Table: formation energy and band gap of crystals that contain calcium

Using GPAW 26.7.0 at the PBEsol level, we calculated the formation energy and band gap of 15 crystals that contain calcium. The values are listed below. The mean atomic mass needs no calculation, since it follows from the formula alone.

| crystal | structure | formation energy (eV/atom) | band gap (eV) | mean atomic mass (u) |
|---|---|---|---|---|
| Ca3TaAs2C | P-6m2 | -0.3317 | 0.00 | 66.15 |
| CaSe3 | Pmm2 | -0.8888 | 0.00 | 69.25 |
| CaZn2AsP | P2/m | -0.3699 | 0.00 | 55.35 |
| Ca4As2S | P3m1 | -0.9988 | 0.00 | 48.89 |
| CaPt5 | P6/mmm | -0.4853 | 0.00 | 169.25 |
| CaHfAl5Sb5 | Cm | -0.1668 | 0.00 | 80.19 |
| CaTl2Si2 | P4mm | 0.2348 | 0.00 | 101.00 |
| Ca2Ag2TeC | P-6m2 | 0.0808 | 0.00 | 72.58 |
| SrCa2Ga3Ge3H3 | R3 | -0.4830 | 0.35 | 49.82 |
| CaTe2 | Pa-3 | -0.9755 | 1.69 | 98.43 |
| CaAlAsO | P6_3mc | -1.8568 | 2.02 | 39.50 |
| CaZrTiPbO6 | Pmm2 | -2.8339 | 2.26 | 48.24 |
| Ca2HfSnO6 | P4/mmm | -2.7165 | 2.87 | 47.34 |
| Ca2ZrSnO6 | I4/m | -2.8230 | 4.20 | 38.61 |
| CaF2 | Pnnm | -3.8739 | 6.81 | 26.02 |

Of the crystals in the table, CaTl2Si2 has the highest formation energy (0.2348 eV/atom) and CaF2 the lowest formation energy (-3.8739 eV/atom). Crystals with a higher formation energy tend to have a smaller band gap, although the trend is not perfect. Compare SrCa2Ga3Ge3H3 with Ca4As2S: SrCa2Ga3Ge3H3 has the higher formation energy (-0.4830 eV/atom against -0.9988 eV/atom) but the larger band gap (0.35 eV against 0.00 eV). The 4 crystals that contain oxygen have a mean formation energy of -2.5575 eV/atom, compared with -0.7507 eV/atom for the others.

These results do not show whether each crystal can be made, and a number of them are purely hypothetical.